Point defects in crystals that contain oxygen: maximum gap near the Fermi level and change in volume per atom

This table holds 13 point defects in crystals that contain oxygen. Each row gives the maximum gap near the Fermi level and change in volume per atom, calculated with PBE+D3(BJ) in GPAW 26.7.0.

| crystal | crystal structure | defect | max. gap near the Fermi level (eV) | change in volume (%) |
|---|---|---|---|---|
| WMoO4 | P-6m2 | 25% Cl | 0.220 | 12.14 |
| PtO2 | CdI2 type | Br-doped, cell of 27 atoms | 0.734 | 12.17 |
| BiIO | P4/nmm | Sn-doped, cell of 24 atoms | 0.789 | -0.91 |
| Ge2CO2 | I-4m2 | N-doped, −0.5% biaxial strain in the (001) plane, cell of 25 atoms | 0.924 | -0.32 |
| SeO2 | Pmc2_1 | P-doped, cell of 24 atoms | 0.985 | 5.44 |
| SnO | Pmn2_1 | 25% F, −0.5% biaxial strain in the (010) plane | 1.050 | -1.23 |
| CrAlCl2O2 | Pmm2 | 25% N | 1.256 | 0.21 |
| HfTiGe2O8 | Pmm2 | 6.25% Cl | 1.352 | 0.39 |
| InBrO | Pmmn | 12.5% S | 1.395 | -1.13 |
| CrO3 | Ama2 | 25% V | 1.430 | -1.37 |
| HfO2 | CdI2 type | Se-doped, cell of 27 atoms | 3.304 | 11.77 |
| SiO2 | P4_2/mnm | F-doped, cell of 24 atoms | 4.061 | 4.57 |
| AlHO2 | Cmc2_1 | 12.5% Si, +0.8% biaxial strain in the (010) plane | 4.952 | 3.12 |

The change in volume per atom of Br-doped PtO2 is 12.17 %. This is the largest value here. The smallest value belongs to CrO3 with 25% V, at -1.37 %. The maximum gap near the Fermi level neither rises nor falls in any clear way with the change in volume per atom here.